# Calculated minimum direct gap, mean nearest-neighbour distance, energy above the bulk and layer spacing across sheets that contain selenium

For 12 sheets that contain selenium, the table gives the minimum direct gap, mean nearest-neighbour distance, energy above the bulk and layer spacing that SIESTA 5.4.2 yields at the LDA level.

```
crystal            form  minimum direct gap (eV)  mean nearest-neighbour distance (Å)  energy above the bulk (J/m²)  layer spacing (Å)
Ga2In2SeS3     2 layers                      1.6                               2.3892                          0.19               7.88
Ti2Tl2AsPSe10  2 layers                      0.8                               2.4353                          0.26               5.62
Zr2HfSe6       2 layers                      1.1                               2.6511                          0.27               5.99
PtSnSe2S2      2 layers                      1.0                               2.4625                          0.28               5.33
Sn3Se5S        2 layers                      0.7                               2.6664                          0.29               5.77
GeSn2Se3S3     2 layers                      0.4                               2.5591                          0.30               5.65
WMoSe4         2 layers                      1.4                               2.5290                          0.30               6.41
SnSe2          4 layers                      0.8                               2.7279                          0.30               5.83
ZrSe2          4 layers                      1.0                               2.6706                          0.30               6.00
As2Se3         3 layers                      0.3                               2.6730                          0.32               9.02
WMoSe2S2       2 layers                      1.6                               2.4322                          0.32               6.20
Sb2TeSe2       2 layers                      0.4                               2.9134                          0.39               9.54
```

Where the mean nearest-neighbour distance is larger, the minimum direct gap is usually smaller. One exception involves Zr2HfSe6 and Ti2Tl2AsPSe10. The mean nearest-neighbour distance of Zr2HfSe6 is larger (2.6511 Å against 2.4353 Å), but its minimum direct gap is larger (1.1 eV against 0.8 eV). A similar exception appears for SnSe2 and GeSn2Se3S3: the mean nearest-neighbour distance of SnSe2 is larger than that of GeSn2Se3S3 (2.7279 Å against 2.5591 Å), but the minimum direct gap of SnSe2 is larger (0.8 eV against 0.4 eV). ZrSe2 and As2Se3 have nearly the same mean nearest-neighbour distance (2.6706 Å and 2.6730 Å) but clearly different values of the minimum direct gap (1.0 eV and 0.3 eV).